**Crystals that contain sulfur and their Poisson's ratio and elastic constant C13**

The table below lists the Poisson's ratio and elastic constant C13 of 14 crystals that contain sulfur, calculated with MACE-MPA-0 in MACE 0.3.16.

```
crystal      structure  Poisson's ratio  C13 (GPa)
Na2SnBiAsS6         P3            0.337      11.20
Hg4Te2SeS         P3m1            0.339      23.78
Na2GaInS4          I-4            0.336      30.14
Zn6TeSe4S         P3m1            0.310      31.90
Zn8TeSe3S4        P3m1            0.307      33.82
Sr3SO2           P-3m1            0.253      39.58
SnPb2S3          P-3m1            0.298      41.22
Hg2SeS            R-3m            0.362      47.06
AlGa3S6             R3            0.379      49.05
Cd4SnS5           R-3m            0.326      51.88
Lu2ScGaS6        P-6m2            0.366      60.03
RuPbSO2         P4/mmm            0.399      60.79
Al2CS            I-42d            0.289      95.56
NbVCS              R3m            0.287      95.70
```

No clear connection between Poisson's ratio and elastic constant C13 appears in these data. Split by whether they contain gallium, the crystals give mean values of Poisson's ratio of 0.360 for the 3 that do and 0.319 for those that do not.